## Calculated formation energy and density of crystals of space group P2_1/m

Calculations with LDA, carried out in CP2K 2026.2, give the formation energy and density of the 7 crystals of space group P2_1/m listed below. Compared with measurement, LDA usually gives slightly smaller volumes and hence slightly higher densities.

| crystal | formation energy (eV/atom) | density (g/cm³) |
|---|---|---|
| Al4O3 | −2.0721 | 3.105 |
| GeSnO4 | −1.7899 | 6.036 |
| Ga4O3 | −1.2351 | 6.087 |
| ZnSCl | −0.8627 | 4.074 |
| Al6Se7 | −0.6839 | 4.499 |
| CuAg2Sn | 0.0386 | 10.055 |
| Si3C | 0.6679 | 2.714 |

Here, density and formation energy vary without any clear connection between them. Among these crystals, the highest density belongs to CuAg2Sn (10.055 g/cm³) and the lowest density to Si3C (2.714 g/cm³).